For this table I ran FLEUR with PBE on 9 crystals that contain silicon and took their densities of states near the Fermi level from the output. The atomic positions and cells were taken from a prior PBEsol relaxation. Keep in mind that the mean atomic mass is not a computed result. It is fixed by the composition.

```json
[
  {"crystal": "CoNiSi2", "structure": "P2_1", "DOS within 0.2 eV of the Fermi level (states/eV per atom)": 0.403, "mean atomic mass (u)": 43.4},
  {"crystal": "Ni4Si3Ge", "structure": "Pm", "DOS within 0.2 eV of the Fermi level (states/eV per atom)": 0.255, "mean atomic mass (u)": 49.0},
  {"crystal": "ZrNiSi2", "structure": "Pmn2_1", "DOS within 0.2 eV of the Fermi level (states/eV per atom)": 0.282, "mean atomic mass (u)": 51.5},
  {"crystal": "ZrTiSiGe", "structure": "Pmm2", "DOS within 0.2 eV of the Fermi level (states/eV per atom)": 0.515, "mean atomic mass (u)": 60.0},
  {"crystal": "MoSiGe", "structure": "P4/mmm", "DOS within 0.2 eV of the Fermi level (states/eV per atom)": 0.142, "mean atomic mass (u)": 65.6},
  {"crystal": "WSi2", "structure": "I4/mmm", "DOS within 0.2 eV of the Fermi level (states/eV per atom)": 0.083, "mean atomic mass (u)": 80.0},
  {"crystal": "ZrWSi", "structure": "Ima2", "DOS within 0.2 eV of the Fermi level (states/eV per atom)": 0.540, "mean atomic mass (u)": 101.0},
  {"crystal": "TaSiSn", "structure": "P3_212", "DOS within 0.2 eV of the Fermi level (states/eV per atom)": 0.425, "mean atomic mass (u)": 109.2},
  {"crystal": "LaIr3Si2", "structure": "P6/mmm", "DOS within 0.2 eV of the Fermi level (states/eV per atom)": 0.314, "mean atomic mass (u)": 128.6}
]
```

There is no pattern I can make out linking mean atomic mass to density of states near the Fermi level for these crystals. The 3 crystals that contain zirconium have a mean density of states near the Fermi level of 0.446 states/eV per atom. For the others it is 0.270 states/eV per atom.